The values of minimum direct gaps below were calculated, not measured. They cover 9 crystals of space group Pmm2 and were obtained with PBE0@PBE in GPAW. Structure relaxation was done separately, with PBEsol. The mean atomic mass column is derived from the formula alone.

<table>
<tr><th>crystal</th><th>minimum direct gap (eV)</th><th>mean atomic mass (u)</th></tr>
<tr><td>Ga3InAs2P2</td><td>2.1</td><td>66.97</td></tr>
<tr><td>BaHf2SnO6</td><td>4.9</td><td>70.90</td></tr>
<tr><td>CaHf2PbO6</td><td>5.4</td><td>70.03</td></tr>
<tr><td>Ca2NbBiO6</td><td>3.8</td><td>47.80</td></tr>
<tr><td>SrHf2SnO6</td><td>4.8</td><td>65.93</td></tr>
<tr><td>Mg3ZnO4</td><td>5.2</td><td>25.29</td></tr>
<tr><td>SrCaHf2O6</td><td>6.5</td><td>58.07</td></tr>
<tr><td>Sr2NbBiO6</td><td>3.9</td><td>57.31</td></tr>
<tr><td>AlGaAsP</td><td>2.8</td><td>50.65</td></tr>
</table>

No clear pattern links the mean atomic mass to the minimum direct gap in this set.